Listed below are 11 crystals of space group R-3 that contain oxygen with their density of states near the Fermi level and formation energy, as obtained from PBE calculations in VASP. Mean atomic masses are taken from the formulas, not from the calculations.

```
crystal    DOS within 0.2 eV of the Fermi level (states/eV per atom)  formation energy (eV/atom)  mean atomic mass (u)
MgFeO3                                                          0.59                       -1.81                 25.63
Li2IrWO6                                                        0.47                       -1.71                 48.59
MgRuO3                                                          0.37                       -1.62                 34.67
La2MnCoO6                                                       0.54                       -2.48                 48.77
MnCrO3                                                          0.57                       -1.77                 30.99
Ag2ReMoO6                                                       0.29                       -1.17                 59.39
FeNiSi2O6                                                       0.48                       -1.64                 26.67
MnCrC2O6                                                        0.34                       -1.41                 22.70
Li2PtOsO6                                                       0.43                       -1.19                 49.52
La2MgMoO6                                                       0.47                       -2.85                 49.41
MgOsO3                                                          0.45                       -1.51                 52.51
```

Of all entries, MgFeO3 has the highest density of states near the Fermi level, 0.59 states/eV per atom, and Ag2ReMoO6 the lowest density of states near the Fermi level, 0.29 states/eV per atom. Where the density of states near the Fermi level is higher, the formation energy is mostly lower. The tendency does not hold in every case. Compare MnCrO3 and La2MgMoO6: the former has the higher density of states near the Fermi level (0.57 states/eV per atom against 0.47 states/eV per atom), but its formation energy is higher (-1.77 eV/atom against -2.85 eV/atom).